In the following table, 10 crystals of three elements are compared by their density of states near the Fermi level and Fermi velocity. These values come from calculations with PBE in FLEUR MaX-R8.1. A separate method, PBEsol, was used to relax the crystal structures before these calculations were made. The mean atomic mass does not come from the calculations, since it is fixed by the chemical formula.

| crystal | mean atomic mass (u) | DOS within 0.2 eV of the Fermi level (states/eV per atom) | mean Fermi velocity (×10⁵ m/s) |
|---|---|---|---|
| TbZn2Ga (Heusler) | 89.9 | 2.250 | 1.18 |
| FeCoNi (I4mm) | 57.8 | 1.108 | 2.67 |
| ZnCo2C (Heusler) | 48.8 | 0.733 | 1.90 |
| BaPtPb (P-6m2) | 179.9 | 0.637 | 5.42 |
| Ti2SeS (P-6m2) | 51.7 | 0.548 | 2.46 |
| TaSiC2 (P-4m2) | 58.3 | 0.511 | 4.14 |
| AlCuPt (half-Heusler) | 95.2 | 0.406 | 8.97 |
| NiIrSi2 (P4mm) | 76.8 | 0.402 | 4.37 |
| InCuPt (half-Heusler) | 124.5 | 0.401 | 9.61 |
| AlBiN2 (P4/mmm) | 66.0 | 0.192 | 7.49 |

Among these crystals, the Fermi velocity is highest for InCuPt (9.61 ×10⁵ m/s) and lowest for TbZn2Ga (1.18 ×10⁵ m/s). As a rough trend, the density of states near the Fermi level is lower for crystals whose Fermi velocity is higher. An exception is BaPtPb: its Fermi velocity is higher than that of TaSiC2 (5.42 ×10⁵ m/s against 4.14 ×10⁵ m/s), yet its density of states near the Fermi level is higher (0.637 states/eV per atom against 0.511 states/eV per atom). For the crystals that contain platinum, 3 in total, the mean Fermi velocity is 8.00 ×10⁵ m/s. For the rest it is 3.46 ×10⁵ m/s.